Given below are formation energy and density of 10 crystals that contain bromine, as calculated with PBEsol using ABINIT. The mean atomic mass column is fixed by composition and is not a result of the calculations.

| crystal | structure | formation energy (eV/atom) | density (g/cm³) | mean atomic mass (u) |
|---|---|---|---|---|
| Rb2K2Br2O | I4/mmm | −1.538 | 3.112 | 60.7 |
| RbKIBr | P4/mmm | −1.740 | 3.276 | 82.8 |
| RbBr | rock salt | −1.867 | 3.398 | 82.7 |
| K2SeBr6 | Fm-3m | −1.057 | 3.812 | 70.7 |
| RbLiIBr | R3m | −1.577 | 3.830 | 74.8 |
| Cs3Rb3IBr2Cl3 | Cmm2 | −1.873 | 4.106 | 87.3 |
| Cs3Rb3I2BrCl3 | Cmm2 | −1.837 | 4.145 | 91.3 |
| CsBr | CsCl type | −1.897 | 4.577 | 106.4 |
| TlPbI2Br | P2_1/m | −0.774 | 5.684 | 149.1 |
| Tl2BrF | P4/mmm | −1.112 | 7.013 | 126.9 |

At 7.013 g/cm³, the density of Tl2BrF is the highest in the table. The lowest is that of Rb2K2Br2O, at 3.112 g/cm³. A higher density mostly goes with a higher mean atomic mass here. The trend is not followed by K2SeBr6 and RbKIBr. The density of K2SeBr6 is higher (3.812 g/cm³, against 3.276 g/cm³ for RbKIBr), while the mean atomic mass of K2SeBr6, at 70.7 u, is lower than the 82.8 u of RbKIBr. Although the atoms of RbKIBr are heavier than those of K2SeBr6, RbKIBr is the less dense. The reason is the volume per atom: 41.985 Å³ against 30.809 Å³. Density being mass over volume per atom, the larger volume outweighs the heavier atoms. Averaged over the 6 crystals that contain rubidium, the density is 3.644 g/cm³. Over the remaining crystals it is 5.271 g/cm³.